**Crystals of four elements: shear modulus and bulk modulus**

Below are shear modulus and bulk modulus for 18 crystals of four elements, as obtained from calculations with MACE-MPA-0 in MACE 0.3.16. The column for mean atomic mass is computed from the formula alone.

```
crystal     structure  shear modulus (GPa)  bulk modulus (GPa)  mean atomic mass (u)
LuYInNi2         Amm2                36.63                81.2                  99.2
MnGaFeBi       Pmn2_1                24.08                58.5                  97.4
Zr3RuW2Si3       Amm2                95.78               188.6                  91.9
AlAgRhRu        F-43m                50.59               163.0                  84.7
BaZrNi8Sn2       Cmmm                46.47               120.0                  78.0
Pd3RuSi3Ge         R3                49.18               103.2                  72.2
ZrTiPb2O6        Amm2                25.22                65.0                  64.9
Ba3ZrRu2O9      P-3m1                69.65               156.3                  56.6
Nb8Al2C3N3      P-3m1                95.89               226.7                  54.7
SrGe2PbO6        R-3m                98.62               163.1                  53.6
Al2InAsP2        P3m1                32.46                78.5                  50.9
ScCuSeO          Pmm2                42.03                82.7                  50.9
Ca2SnPbO6        C2/m                58.29               135.7                  50.2
SrSc2HfO6      Pmc2_1                71.02               156.5                  45.2
AlGaInN3         Imm2                79.86               156.8                  42.3
ScAlIn2O6          Cm                45.97               120.1                  39.8
TiGe3N4O2          P1                37.92                48.5                  35.4
HfTiSi8C10         Cm                98.99               189.1                  28.6
```

A higher bulk modulus mostly goes with a higher shear modulus in this table. The tendency does not hold for AlAgRhRu compared with Ba3ZrRu2O9. With bulk modulus values of 163.0 GPa and 156.3 GPa, their shear moduli are 50.59 GPa and 69.65 GPa, so the shear modulus of AlAgRhRu is lower. The highest bulk modulus in the table belongs to Nb8Al2C3N3 (226.7 GPa), the lowest to TiGe3N4O2 (48.5 GPa). AlAgRhRu and SrGe2PbO6 are nearly matched in bulk modulus, at 163.0 GPa and 163.1 GPa. Their shear modulus values, 50.59 GPa and 98.62 GPa, are not.